This table gives density of states near the Fermi level and minimum optical phonon frequency for 13 crystals that contain niobium, all values calculated with PBEsol in GPAW 26.7.0.

```json
[
  {"crystal": "NbPtSi (half-Heusler)", "DOS within 0.2 eV of the Fermi level (states/eV per atom)": 1.31, "min. optical phonon at Γ (cm⁻¹)": 214},
  {"crystal": "NbMo2 (I4/mmm)", "DOS within 0.2 eV of the Fermi level (states/eV per atom)": 0.50, "min. optical phonon at Γ (cm⁻¹)": 195},
  {"crystal": "TaNbC2 (P4/mmm)", "DOS within 0.2 eV of the Fermi level (states/eV per atom)": 0.34, "min. optical phonon at Γ (cm⁻¹)": 183},
  {"crystal": "TaNb3N4 (Pmm2)", "DOS within 0.2 eV of the Fermi level (states/eV per atom)": 0.19, "min. optical phonon at Γ (cm⁻¹)": 181},
  {"crystal": "NbMo (R-3m)", "DOS within 0.2 eV of the Fermi level (states/eV per atom)": 0.90, "min. optical phonon at Γ (cm⁻¹)": 173},
  {"crystal": "NbV3 (P4/mmm)", "DOS within 0.2 eV of the Fermi level (states/eV per atom)": 1.77, "min. optical phonon at Γ (cm⁻¹)": 157},
  {"crystal": "NbZn3 (Cu3Au type)", "DOS within 0.2 eV of the Fermi level (states/eV per atom)": 0.34, "min. optical phonon at Γ (cm⁻¹)": 149},
  {"crystal": "NbWSi2Ge2 (Cmmm)", "DOS within 0.2 eV of the Fermi level (states/eV per atom)": 0.27, "min. optical phonon at Γ (cm⁻¹)": 148},
  {"crystal": "NbCoRu2 (P4/mmm)", "DOS within 0.2 eV of the Fermi level (states/eV per atom)": 1.09, "min. optical phonon at Γ (cm⁻¹)": 144},
  {"crystal": "Ti2TaNbC4 (P4/mmm)", "DOS within 0.2 eV of the Fermi level (states/eV per atom)": 0.31, "min. optical phonon at Γ (cm⁻¹)": 134},
  {"crystal": "NbCoRuMo (Pmmm)", "DOS within 0.2 eV of the Fermi level (states/eV per atom)": 1.08, "min. optical phonon at Γ (cm⁻¹)": 105},
  {"crystal": "NbW3 (Cu3Au type)", "DOS within 0.2 eV of the Fermi level (states/eV per atom)": 1.43, "min. optical phonon at Γ (cm⁻¹)": 102},
  {"crystal": "NbAl5Ni4 (P4/mmm)", "DOS within 0.2 eV of the Fermi level (states/eV per atom)": 0.38, "min. optical phonon at Γ (cm⁻¹)": 91}
]
```

NbPtSi has the highest minimum optical phonon frequency in the table, at 214 cm⁻¹, and NbAl5Ni4 the lowest, at 91 cm⁻¹. Minimum optical phonon frequency and density of states near the Fermi level are not clearly related in these crystals.